Table of band gap and ionisation energy for films with (10-10) faces

Using HSE06@PBE as implemented in GPAW 26.7.0, the band gap and ionisation energy of 21 films with (10-10) faces were calculated. The results are shown below. Before these calculations, the structures were relaxed with PBEsol.

```
crystal          crystal structure                     film  band gap (eV)  ionisation energy (eV)
SiC(10-10)                  P6_3mc          8.0 Å, H-capped          3.772                   5.640
BaCl2(10-10)                 P-62m                   20.8 Å          5.932                   7.808
Zn2CdSe3(10-10)             P6_3mc                   10.6 Å          2.246                   6.144
Ga3As2P(10-10)              P6_3mc                    6.8 Å          1.824                   5.368
Al2InN3(10-10)                   –   8 Å, In at the surface          1.567                   5.602
AgCl(10-10)               wurtzite                    7.3 Å          2.820                   7.232
ZrCdN2(10-10)                 R-3m                    3.8 Å          1.016                   5.078
AlInO3(10-10)             P6_3/mmc                    8.5 Å          3.031                   6.994
BP(10-10)                 wurtzite                    8.3 Å          1.454                   5.524
Cs5RbCl6(10-10)              P-3m1                    8.4 Å          4.664                   6.378
Ba3BrCl5(10-10)                  –  14 Å, Br at the surface          5.708                   7.790
CdTe(10-10)                      –  12 Å, Te at the surface          1.957                   5.668
CdS(10-10)                wurtzite                   10.7 Å          2.371                   6.564
CdSe(10-10)               wurtzite                    3.7 Å          2.541                   6.129
AlGa5N6(10-10)                P31m                    4.8 Å          2.658                   6.428
PbSnS2(10-10)                 R-3m                    5.9 Å          0.980                   4.793
SiGe3(10-10)                P6_3mc          6.9 Å, H-capped          1.684                   4.907
NaLi2H3(10-10)               P-3m1                    7.9 Å          3.008                   4.242
Li3N(10-10)                 P6/mmm                   15.6 Å          1.873                   3.610
SrCa2F6(10-10)               P-3m1                   13.6 Å          7.707                   8.883
LiGaS2(10-10)                P-3m1                    9.2 Å          2.444                   6.829
```

At 7.707 eV, the band gap of SrCa2F6(10-10) is the largest listed here. The smallest value, 0.980 eV, is that of PbSnS2(10-10). The ionisation energy and the band gap tend to rise together: a higher ionisation energy usually comes with a larger band gap. CdTe(10-10) goes against this trend. Its ionisation energy is higher than that of NaLi2H3(10-10), 5.668 eV against 4.242 eV. Yet its band gap is smaller, 1.957 eV against 3.008 eV. The 4 crystals that contain chlorine have a mean band gap of 4.781 eV, and the others one of 2.478 eV.